For this sheet I ran optB88-vdW calculations in SIESTA 5.4.2 on 9 crystals of space group R-3m. The table gives the resulting lattice parameter a, minimum direct gap and elastic constant C44. The mean atomic mass is not a result of my calculations. It follows directly from the formula.

| crystal | mean atomic mass (u) | a (Å) | minimum direct gap (eV) | C44 (GPa) |
|---|---|---|---|---|
| BaSrF4 | 50.2 | 4.2338 | 6.646 | 32 |
| SrPbF4 | 61.8 | 4.1469 | 4.969 | 25 |
| Ge2SeS | 64.1 | 3.9865 | 0.226 | 59 |
| HgCl2 | 90.5 | 3.9642 | 2.293 | 7 |
| Sr2NF | 52.1 | 3.7675 | 1.599 | 36 |
| YGaN2 | 46.7 | 3.3262 | 1.590 | 60 |
| Mg3ZnO4 | 25.3 | 3.0242 | 3.338 | 87 |
| ZnGeN2 | 41.5 | 3.0094 | 0.748 | 82 |
| ZnSiN2 | 30.4 | 2.8589 | 2.781 | 57 |

Among these crystals, the elastic constant C44 of Mg3ZnO4 is highest, at 87 GPa, while that of HgCl2 is lowest, at 7 GPa. Crystals with a higher mean atomic mass mostly have a lower elastic constant C44. I note an exception in Ge2SeS and BaSrF4: Ge2SeS has the higher mean atomic mass (64.1 u, against 50.2 u for BaSrF4), while its elastic constant C44 of 59 GPa is higher than the 32 GPa of BaSrF4. Split into two groups, the table gives a mean elastic constant C44 of 75 GPa for the 3 crystals that contain zinc and 36 GPa for all others.